This table holds 11 crystals of space group P-4m2. For each one it gives the maximum zone-centre phonon frequency without LO shift, mean nearest-neighbour distance and minimum optical phonon frequency, as calculated with PET-OMat-S in UPET.

```
crystal	max. phonon at Γ, no LO shift (cm⁻¹)	mean nearest-neighbour distance (Å)	min. optical phonon at Γ (cm⁻¹)
SiGeSn2O8	1075.81	1.72	-146.5
AlPN2	586.35	1.92	-78.0
LiCuPbN2	446.89	2.21	-36.0
Li2HfCoP2	358.33	2.53	123.1
Sr3Sc3In2C2	481.68	2.62	-290.2
Zr2SiGeS2	309.92	2.64	126.5
MgCdTe2	245.82	2.83	43.7
La2GaNiSb4	171.57	2.99	-36.5
Sc3Ta3Cd2	220.21	2.99	80.1
Ba3Sr3Ge2S2	276.85	3.08	-49.8
Ba3Sr3Sn2S2	279.24	3.15	-25.7
```

Of all crystals here, Ba3Sr3Sn2S2 has the largest mean nearest-neighbour distance. Its value is 3.15 Å. The smallest mean nearest-neighbour distance belongs to SiGeSn2O8, with 1.72 Å. The table shows a trend. When the maximum zone-centre phonon frequency without LO shift is higher, the mean nearest-neighbour distance is mostly smaller. La2GaNiSb4 and Ba3Sr3Sn2S2 are a counterexample. With 279.24 cm⁻¹ against 171.57 cm⁻¹, Ba3Sr3Sn2S2 has the higher maximum zone-centre phonon frequency without LO shift. But its mean nearest-neighbour distance is larger: 3.15 Å, against 2.99 Å for La2GaNiSb4. Imaginary phonon frequencies are written here as negative numbers. If a structure has one, it is not stable in this form.